# Films that contain arsenic: minimum direct gap, ionisation energy and electron affinity

Here are 12 films that contain arsenic, each with its minimum direct gap, ionisation energy and electron affinity as calculated by MS2. The calculations were run in VASP 6.6.1. The crystal structures used here had been relaxed beforehand with a different method, PBEsol.

| crystal | crystal structure | film | minimum direct gap (eV) | ionisation energy (eV) | electron affinity (eV) |
|---|---|---|---|---|---|
| AlGa4AsP4(100) | Imm2 | 3.9 Å | 2.04 | 5.65 | 3.660 |
| Al3In2As5(100) | Imm2 | 4.1 Å | 1.99 | 5.63 | 3.645 |
| Al5As4P(100) | I-4m2 | 8.0 Å | 1.86 | 5.72 | 4.279 |
| In3SbAsP(11-20) | P3m1 | 4.3 Å | 1.80 | 5.18 | 3.617 |
| AlIn4AsP4(11-20) | R3m | 8.3 Å | 1.75 | 5.47 | 3.965 |
| AlAs(110) | zinc blende | 18.1 Å | 1.73 | 5.64 | 4.406 |
| Al2GaIn3As3P3(010) | Cm | 18.4 Å | 1.66 | 5.40 | 4.106 |
| Ge15As2N18(0001) | – | 8 Å, As at the surface | 1.25 | 5.75 | 4.530 |
| AlIn2SbAs2(11-20) | P3m1 | 8.7 Å | 1.24 | 5.11 | 3.963 |
| Al2In3As4N(010) | R3m | 8.1 Å | 0.92 | 5.28 | 4.359 |
| CdGeAs2(110) | I-42d | 6.3 Å | 0.56 | 5.21 | 4.788 |
| AlBBiAs(11-20) | R3m | 5.9 Å | 0.29 | 4.53 | 4.356 |

No crystal here exceeds CdGeAs2(110) in electron affinity, which reaches 4.788 eV, and none falls below In3SbAsP(11-20), at 3.617 eV. There is a general tendency in the table for a larger electron affinity to go along with a smaller minimum direct gap.

Compare Al5As4P(100) and AlIn2SbAs2(11-20): the electron affinity is larger for Al5As4P(100) (4.279 eV, against 3.963 eV), while the minimum direct gap is larger (1.86 eV, against 1.24 eV). On average, the electron affinity is 3.942 eV for the 6 crystals that contain indium and 4.337 eV for the remaining ones.